Below are 9 films with (10-10) faces, each with its density of states near the Fermi level and work function as calculated with PBE in VASP. The geometries come from an earlier relaxation with PBEsol, not from the method used for the values.

| crystal | crystal structure | film | DOS within 0.2 eV of the Fermi level (states/eV per atom) | work function (eV) |
|---|---|---|---|---|
| TiMoN2(10-10) | P-3m1 | 12.3 Å | 0.38 | 3.81 |
| Ti2NbAl3(10-10) | P-3m1 | 15.6 Å | 0.79 | 4.04 |
| PtTe2(10-10) | CdI2 type | 7.0 Å | 0.19 | 4.80 |
| Sr(10-10) | hcp | 3.6 Å | 1.60 | 2.60 |
| Al2Cu(10-10) | CdI2 type | 9.8 Å | 0.35 | 4.15 |
| LiCdCu2(10-10) | P6_3/mmc | 11.0 Å | 0.33 | 4.07 |
| La2Y(10-10) | – | 10 Å, Y at the surface | 2.03 | 3.27 |
| MoC(10-10) | NiAs type | 10.0 Å | 0.40 | 4.44 |
| Al3Pt2(10-10) | P-3m1 | 3.6 Å | 0.54 | 4.55 |

The density of states near the Fermi level ranges from 0.19 states/eV per atom for PtTe2(10-10) up to 2.03 states/eV per atom for La2Y(10-10). Crystals with a larger work function mostly have a lower density of states near the Fermi level. Al3Pt2(10-10) and LiCdCu2(10-10) go against this. Al3Pt2(10-10) has the larger work function, 4.55 eV to 4.07 eV, while its density of states near the Fermi level of 0.54 states/eV per atom is higher than the 0.33 states/eV per atom of LiCdCu2(10-10).